The lattice thermal conductivity at 300 K, effective electron mass and effective hole mass in this table belong to 6 crystals that contain antimony and result from calculations with PBEsol in VASP.

\begin{tabular}{lrrrr}
\hline
crystal & structure & lattice thermal conductivity at 300 K (W/(m K)) & electron mass (mₑ) & hole mass (mₑ) \\
\hline
Al3GaSb4 & I-42m & 31.5 & 0.141 & 0.14 \\
AlGa2Sb3 & Imm2 & 31.4 & 0.029 & 0.07 \\
TaFeSb & half-Heusler & 28.9 & 0.336 & 0.93 \\
Al4Sb2AsP & I-42m & 28.4 & 0.165 & 0.21 \\
Al2Ga3Sb5 & R3m & 27.1 & 0.029 & 0.07 \\
ZrCoSb & half-Heusler & 23.8 & 1.674 & 1.22 \\
\hline
\end{tabular}

If you average the effective electron mass over the 3 crystals that contain gallium, you get 0.066 mₑ. For the remaining crystals you get 0.725 mₑ.